# Computed band gaps of selected crystals that contain bismuth

The table lists the band gaps of 9 crystals that contain bismuth, calculated with PW91 in GPAW. All structures used here had first been relaxed with PBEsol. The column for mean atomic mass follows from the formula of each crystal and does not depend on the calculations.

```
crystal,mean atomic mass (u),band gap (eV)
GeBi2Te4 (I-4m2),143,0.0
YNiBi (half-Heusler),119,0.2
AlIn3BiAs3 (Amm2),101,0.0
Zn3BiP (Pmm2),87,0.0
Ba2TaBiO6 (Fm-3m),76,2.6
BaLaBiCl8 (C2),70,3.2
NbBiO4 (Cmmm),61,1.4
Sc2BiClO4 (P4/mmm),50,2.2
KTi2BiO6 (Pmm2),44,2.5
```

As a tendency, the band gap decreases as the mean atomic mass increases, so crystals with a higher mean atomic mass mostly show a smaller band gap. The tendency does not hold for YNiBi and Zn3BiP. Although the mean atomic mass of YNiBi is higher (119 u against 87 u), its band gap is larger (0.2 eV against 0.0 eV).

Compared with measurements, band gaps from PW91 are usually too small. The results say nothing about whether each crystal can be made. Some of them have been described only on paper.